For 6 crystals that contain lithium, the band gap and effective electron mass were calculated with LDA in GPAW 26.7.0 and are given in the table. Structure relaxation had been done separately with HSE06. The mean atomic mass is given by the composition and needs no calculation.

\begin{tabular}{lrrr}
\hline
crystal & band gap (eV) & mean atomic mass (u) & electron mass (mₑ) \\
\hline
Li2InBS4 (I-4) & 2.85 & 33 & 0.385 \\
Li8SnPbO8 (Amm2) & 1.97 & 28 & 0.542 \\
Li8GeSnO8 (Amm2) & 3.28 & 21 & 0.589 \\
Li8SiSnO8 (Amm2) & 3.39 & 18 & 0.667 \\
Li8ZrSnO8 (Amm2) & 3.26 & 22 & 0.684 \\
Li8TiSnO8 (Amm2) & 3.47 & 19 & 0.746 \\
\hline
\end{tabular}

Most crystals with a larger band gap also show a larger effective electron mass. Li2InBS4 has a larger band gap than Li8SnPbO8, 2.85 eV against 1.97 eV. Its effective electron mass is nevertheless smaller, 0.385 mₑ against 0.542 mₑ.